For 10 crystals of space group Pm-3m, the minimum direct gap, elastic constant C12, shear modulus and transverse speed of sound were calculated with PBEsol using GPAW 26.7.0. The results are collected in the following table.

| crystal | minimum direct gap (eV) | C12 (GPa) | shear modulus (GPa) | transverse speed of sound (km/s) |
|---|---|---|---|---|
| Mg3ZnO4 | 3.36 | 105.82 | 111 | 5.01 |
| Ca3SbCl3 | 1.69 | 10.60 | 23 | 2.82 |
| Ba4Se3O | 1.28 | 15.36 | 25 | 2.23 |
| Ba3GeSe4 | 1.25 | 13.32 | 22 | 2.10 |
| Ca3ZnO4 | 1.21 | 67.70 | 80 | 4.42 |
| Ca3PN | 0.74 | 21.60 | 57 | 4.59 |
| Ca3GeSe4 | 0.71 | 18.02 | 34 | 2.80 |
| Ca3AsN | 0.66 | 22.55 | 55 | 4.09 |
| Ca3SbN | 0.36 | 26.15 | 53 | 3.73 |
| Ca3BiN | 0.34 | 25.91 | 51 | 3.19 |

Comparing the columns for elastic constant C12 and minimum direct gap reveals no consistent trend. Averaged over the 7 crystals that contain calcium, the minimum direct gap is 0.82 eV. The average for the other crystals is 1.96 eV.